Table of effective electron mass, effective hole mass, Young's modulus and volume per atom for crystals of space group C2/m

The table lists the effective electron mass, effective hole mass, Young's modulus and volume per atom of 8 crystals of space group C2/m. All values were calculated with r2SCAN in VASP.

| crystal | electron mass (mₑ) | hole mass (mₑ) | Young's modulus (GPa) | volume per atom (Å³) |
|---|---|---|---|---|
| Sc2C3N6 | 0.85 | 1.22 | 151.3 | 11.0 |
| Sr6Si2SO | 0.29 | 0.28 | 49.9 | 29.7 |
| Sc3GaN4 | 0.36 | 0.47 | 336.7 | 11.0 |
| MgVSe2 | 0.99 | 1.34 | 116.9 | 19.6 |
| TiO2 | 2.11 | 3.77 | 183.2 | 12.0 |
| V2Cd2O7 | 1.53 | 2.07 | 82.1 | 14.2 |
| Sc4AlInN6 | 0.43 | 0.52 | 364.0 | 11.2 |
| Sc3AlN4 | 0.33 | 0.40 | 385.1 | 10.7 |

The Young's modulus is highest for Sc3AlN4 (385.1 GPa) and lowest for Sr6Si2SO (49.9 GPa). Crystals with a larger volume per atom mostly have a lower Young's modulus. The tendency does not hold for Sc4AlInN6 and Sc2C3N6. The volume per atom of Sc4AlInN6 is larger (11.2 Å³, against 11.0 Å³ for Sc2C3N6). Its Young's modulus is higher (364.0 GPa, against 151.3 GPa). Sc2C3N6 and Sc4AlInN6 are close in volume per atom (11.0 Å³ and 11.2 Å³). They are far apart in Young's modulus (151.3 GPa and 364.0 GPa). Split the table into the 4 crystals that contain scandium and the rest. The mean Young's modulus is 309.3 GPa for the first group and 108.0 GPa for the second.